For 9 crystals of space group Pm-3, the table gives the Young's modulus, elastic constant C12, formation energy and lattice parameter a. These are calculated values, obtained with MACE-MPA-0 in MACE.

| crystal | Young's modulus (GPa) | C12 (GPa) | formation energy (eV/atom) | a (Å) |
|---|---|---|---|---|
| CaMgPt6O8 | 100 | 139.0 | -1.078 | 5.811 |
| Ti6CuIr | 108 | 130.1 | -0.310 | 4.980 |
| SrMgPt6O8 | 153 | 137.1 | -1.082 | 5.841 |
| BaMgPt6O8 | 167 | 137.1 | -1.059 | 5.876 |
| Mo6SiAs | 203 | 207.9 | -0.159 | 4.945 |
| AlPtMo6 | 244 | 175.6 | -0.163 | 5.005 |
| RhIrW6 | 287 | 249.4 | -0.003 | 4.963 |
| AlPtW6 | 325 | 213.3 | -0.047 | 5.005 |
| AlGaW6 | 355 | 162.6 | -0.030 | 4.991 |

Of all the crystals listed, RhIrW6 has the highest elastic constant C12 (249.4 GPa) and Ti6CuIr the lowest (130.1 GPa). If you sort the crystals by elastic constant C12, the formation energy mostly increases along with it, though a few crystals break the pattern. The trend does not hold for CaMgPt6O8 and Ti6CuIr. With 139.0 GPa against 130.1 GPa, CaMgPt6O8 has the higher elastic constant C12, and still its formation energy, at -1.078 eV/atom, is lower than that of Ti6CuIr, at -0.310 eV/atom. A second exception is Mo6SiAs against AlGaW6: Mo6SiAs has the higher elastic constant C12 (207.9 GPa against 162.6 GPa), yet its formation energy of -0.159 eV/atom is lower than the -0.030 eV/atom of AlGaW6. Taking only the 3 crystals that contain tungsten, the mean elastic constant C12 is 208.4 GPa. The remaining crystals average 154.5 GPa.

One caution: calculations of this type do not show which of these crystals can be made, and some of them exist only on paper.